### Phonon-limited resistivity at 300 K, formation energy, electron–phonon coupling constant and mean nearest-neighbour distance of crystals of two elements

Here are 10 crystals of two elements with their phonon-limited resistivity at 300 K, formation energy, electron–phonon coupling constant and mean nearest-neighbour distance. The values come from PBEsol calculations run in the unnamed code.

```
crystal,structure,resistivity from phonons at 300 K (μΩ cm),formation energy (eV/atom),electron–phonon coupling λ,mean nearest-neighbour distance (Å)
TaSb2,I4/mcm,35,-0.11,0.555,2.88
YGe,Cmcm,25,-0.98,0.269,2.80
ZrAs,P6_3/mmc,30,-1.22,0.206,2.68
Rh2Ir,Immm,6,-0.02,0.382,2.66
NbRh,NiAs type,30,-0.03,0.955,2.61
HfP,P6_3/mmc,24,-1.37,0.209,2.57
AlCu,P3m1,8,-0.03,0.380,2.53
Cu2Si,P-62m,16,-0.05,0.324,2.46
WP2,C2/m,45,-0.49,0.331,2.38
W3N,P6_322,48,-0.14,0.735,2.08
```

Of all the crystals here, ZrAs has the smallest electron–phonon coupling constant, 0.206, and NbRh the largest, 0.955. As a rule, though with exceptions, the formation energy is higher where the electron–phonon coupling constant is larger. Compare W3N and AlCu: W3N has an electron–phonon coupling constant of 0.735 and AlCu one of 0.380, so W3N has the larger electron–phonon coupling constant. Its formation energy is lower, though: -0.14 eV/atom for W3N, -0.03 eV/atom for AlCu.